Using HSE06@PBE as implemented in GPAW 26.7.0, the minimum direct gaps were calculated for 14 crystals that contain fluorine. The results are shown below. The crystal structures used here had been relaxed beforehand with r2SCAN. The mean atomic mass is not a result of the calculations. It follows directly from the chemical formula.

```
crystal           minimum direct gap (eV)  mean atomic mass (u)
GaH3NF3 (Aem2)                       7.64                 17.97
NaMgF3 (Pnma)                        9.42                 20.86
RbNaBeF4 (P6_3)                      8.54                 27.64
RbAlF4 (P4/mbm)                      9.66                 31.41
CaClF (P4/nmm)                       7.40                 31.51
Sn2OF5 (C2/m)                        3.80                 43.55
K2PtF4 (P4/mmm)                      3.34                 49.90
CdF2 (rutile)                        4.82                 50.14
CsKF2 (P4/mmm)                       7.19                 52.50
RbBiF4 (R-3m)                        6.14                 61.74
Ba2NF (P-3m1)                        2.66                 76.92
Cs2ClF (R-3m)                        6.34                 80.07
CaZnBiF (P4/nmm)                     0.70                 83.36
PbClF (P4/nmm)                       4.49                 87.22
```

In this set, no crystal has a minimum direct gap above that of RbAlF4 (9.66 eV), and none has one below that of CaZnBiF (0.70 eV). Crystals with a higher mean atomic mass mostly have a smaller minimum direct gap.

A case that runs against it is Cs2ClF, whose mean atomic mass of 80.07 u exceeds the 49.90 u of K2PtF4, while its minimum direct gap of 6.34 eV is larger than the value for K2PtF4, 3.34 eV. Likewise, RbAlF4 and GaH3NF3 do not follow the tendency. For RbAlF4 we find a mean atomic mass of 31.41 u and a minimum direct gap of 9.66 eV, for GaH3NF3 a mean atomic mass of 17.97 u and a minimum direct gap of 7.64 eV. So RbAlF4 has the higher mean atomic mass, while its minimum direct gap is larger. Averaged over the 3 crystals that contain rubidium, the minimum direct gap is 8.11 eV, against 5.25 eV for the remaining crystals.